Table of Fermi velocity, density of states near the Fermi level, formation energy and mean nearest-neighbour distance for crystals that contain niobium

The table below lists the Fermi velocity, density of states near the Fermi level, formation energy and mean nearest-neighbour distance of 14 crystals that contain niobium, calculated with PBE in GPAW 26.7.0.

| crystal | mean Fermi velocity (×10⁵ m/s) | DOS within 0.2 eV of the Fermi level (states/eV per atom) | formation energy (eV/atom) | mean nearest-neighbour distance (Å) |
|---|---|---|---|---|
| NbW3 (Cu3Au type) | 3.42 | 1.5 | 0.482 | 2.8833 |
| TiNbMo (I4mm) | 3.10 | 1.5 | -0.060 | 2.7378 |
| TiNb2Al (P4/mmm) | 2.55 | 1.1 | -0.116 | 2.8222 |
| NbAlAgRu (F-43m) | 2.43 | 1.0 | -0.098 | 2.7501 |
| Nb2Mo (P-3m1) | 5.19 | 0.9 | -0.074 | 2.7893 |
| Nb2Mo (I4/mmm) | 5.43 | 0.9 | -0.100 | 2.7840 |
| NbCu (P4/mmm) | 5.30 | 0.9 | 0.076 | 2.7603 |
| NbAl2 (I4/mmm) | 4.19 | 0.8 | -0.130 | 2.7537 |
| TiNbAl2 (I4/mmm) | 3.90 | 0.7 | -0.385 | 2.8185 |
| ZrNbSiGe (R3m) | 3.55 | 0.6 | -0.466 | 2.6165 |
| TiNbSi2 (P-6m2) | 5.66 | 0.5 | -0.402 | 2.6794 |
| HfNbCN (P-6m2) | 5.81 | 0.4 | -0.903 | 2.1692 |
| NbMoN2 (P-3m1) | 5.85 | 0.4 | -0.730 | 2.1977 |
| TaNbB2 (R-3m) | 5.90 | 0.2 | -0.641 | 2.3019 |

If you compare the formation energy and the density of states near the Fermi level column, you will see that a higher formation energy mostly goes with a higher density of states near the Fermi level. Nb2Mo (P-3m1) and TiNb2Al go against this tendency. The formation energy is -0.074 eV/atom for Nb2Mo (P-3m1) and -0.116 eV/atom for TiNb2Al, so it is higher for Nb2Mo (P-3m1), but the density of states near the Fermi level of Nb2Mo (P-3m1) is lower: 0.9 states/eV per atom compared with 1.1 states/eV per atom.